Calculations with PBE in GPAW gave the effective electron mass, volume per atom and minimum direct gap shown here. The table contains 7 crystals of space group R3m. The column with the mean atomic mass comes from the formula alone.

```
crystal,electron mass (mₑ),volume per atom (Å³),mean atomic mass (u),minimum direct gap (eV)
TiSnPb2O6,0.971,13.48,67.70,2.573
NaYTeSe,0.504,28.87,79.62,2.236
NaAgIBr,0.249,29.41,84.42,1.987
HfSeS,0.275,24.85,96.51,0.348
Ti2NiPtSn2,1.375,18.83,97.82,0.980
NaBiTeSe,0.148,30.52,109.64,1.329
LiBiTe2,0.453,38.81,117.78,1.254
```

As a rule, a larger effective electron mass comes with a smaller volume per atom. The trend is clear but not strict. LiBiTe2 and NaAgIBr go against this tendency. LiBiTe2 has the larger effective electron mass of the two (0.453 mₑ against 0.249 mₑ). Yet its volume per atom is larger (38.81 Å³ against 29.41 Å³). These calculations do not tell whether each crystal can be made. A few of them have only been described on paper.